**Computed shear modulus, band gap and Debye temperature of crystals of space group I-4**

I ran AM05 calculations in SIESTA 5.4.2 for 6 crystals of space group I-4, and the table collects the resulting shear modulus, band gap and Debye temperature. The mean atomic mass is listed for reference. It is fixed by the formula rather than computed.

| crystal | mean atomic mass (u) | shear modulus (GPa) | band gap (eV) | elastic Debye temperature (K) |
|---|---|---|---|---|
| CaIn2Te4 | 111.45 | 6.96 | 1.26 | 117.6 |
| NaGa2AgTe4 | 97.59 | 10.07 | 0.75 | 149.5 |
| BBiO4 | 47.30 | 12.59 | 0.98 | 206.7 |
| Ga2CdS4 | 54.30 | 22.22 | 2.30 | 276.2 |
| Ga2CdO4 | 45.12 | 24.57 | 1.77 | 298.8 |
| BAsO4 | 24.95 | 40.12 | 4.29 | 485.6 |

- The highest shear modulus in the table belongs to BAsO4 (40.12 GPa), and the lowest to CaIn2Te4 (6.96 GPa).
- Sorted by Debye temperature, the crystals fall in exactly the order they take when sorted by shear modulus.
- If you take only the 3 crystals that contain oxygen, their mean shear modulus is 25.76 GPa. For the others it is 13.08 GPa.